Below are band gap and density for 9 crystals of space group Cmc2_1. All values come from LDA calculations run in GPAW.

| crystal | band gap (eV) | density (g/cm³) |
|---|---|---|
| WP2 | 0.0 | 9.53 |
| TiNbMn2Fe2 | 0.0 | 8.42 |
| Ga3As2N | 0.7 | 5.77 |
| Al2GaAs3 | 1.2 | 4.31 |
| Al3As2N | 1.5 | 3.94 |
| Li2GeO3 | 3.7 | 3.58 |
| AlB2P3 | 1.0 | 2.83 |
| Si2N2O | 5.0 | 2.81 |
| Li2SiO3 | 5.3 | 2.59 |

At 9.53 g/cm³, the density of WP2 is the highest in the table. At 2.59 g/cm³, that of Li2SiO3 is the lowest. Crystals with higher densities mostly have smaller band gaps.

Compare Al3As2N and AlB2P3. With 3.94 g/cm³, the density of Al3As2N is higher than the 2.83 g/cm³ of AlB2P3, yet its band gap, 1.5 eV, is larger than 1.0 eV. AlB2P3 and Si2N2O have nearly the same density (2.83 g/cm³ and 2.81 g/cm³) but clearly different band gaps (1.0 eV and 5.0 eV).